In the table that follows, each of 6 crystals that contain cobalt is listed with its Fermi velocity, net spin moment per atom and degree of spin polarisation near the Fermi level, as calculated in VASP with PBE. We start from structures that had already been relaxed with PBEsol.

| crystal | mean Fermi velocity (×10⁵ m/s) | net moment per atom (μB) | degree of spin polarisation (%) |
|---|---|---|---|
| Fe2CoNi (P4/mmm) | 2.261 | 1.95 | 76.92 |
| Co2NiCu (P3m1) | 3.538 | 0.91 | 57.33 |
| CoRu (CsCl type) | 3.240 | 0.78 | 50.74 |
| CoCu3 (Cmmm) | 3.450 | 0.32 | 48.46 |
| FeCoNiPt (Pmmm) | 3.701 | 1.40 | 43.43 |
| Al2CoAg (P4mm) | 4.737 | 0.19 | 10.46 |

Of all the crystals in the table, Fe2CoNi has the largest net spin moment per atom, 1.95 μB, and Al2CoAg the smallest, 0.19 μB. There is a general tendency for the net spin moment per atom to be larger in crystals whose degree of spin polarisation near the Fermi level is higher, even if not every pair follows it.

One exception is CoRu compared with FeCoNiPt. Its degree of spin polarisation near the Fermi level of 50.74 % exceeds the 43.43 % of FeCoNiPt, while its net spin moment per atom of 0.78 μB is smaller than the 1.40 μB of FeCoNiPt. If we split the table, the 3 crystals that contain nickel come to a mean net spin moment per atom of 1.42 μB, and the remaining ones to 0.43 μB.